Collected here are the elastic constant C13 and effective electron mass of 10 crystals that contain phosphorus. None of the values is taken from experiment, since each was obtained in a PBE+D3(BJ) calculation with CP2K.

| crystal | structure | C13 (GPa) | electron mass (mₑ) |
|---|---|---|---|
| B2PN | P-4m2 | 108.5 | 0.29 |
| AlIn2P3 | I-4m2 | 56.8 | 0.11 |
| Al4As3P | P-4m2 | 56.5 | 0.31 |
| GaAlP2 | R3m | 43.5 | 0.32 |
| Al4AsP3 | R3m | 42.8 | 0.33 |
| Al3AsP2 | P3m1 | 41.4 | 0.32 |
| Al2AsP | R3m | 40.1 | 0.32 |
| Al5As3P2 | R3m | 39.4 | 0.35 |
| Al3As2P | P3m1 | 39.0 | 0.32 |
| GaPO4 | I-4 | 26.0 | 0.56 |

A general tendency emerges from the data, in that a smaller effective electron mass is usually found in crystals with a higher elastic constant C13. Not all crystals follow the trend, as Al4AsP3 and Al3As2P show. The elastic constant C13 is higher for Al4AsP3 (42.8 GPa versus 39.0 GPa), but the effective electron mass of Al4AsP3, 0.33 mₑ, is larger than that of Al3As2P, 0.32 mₑ.

For AlIn2P3 the elastic constant C13 is 56.8 GPa and for Al4As3P it is 56.5 GPa, so the two hardly differ, yet the effective electron mass amounts to 0.11 mₑ in the first case and 0.31 mₑ in the second. The effective electron mass of GaPO4, 0.56 mₑ, is the largest in the set, whereas that of AlIn2P3, 0.11 mₑ, is the smallest.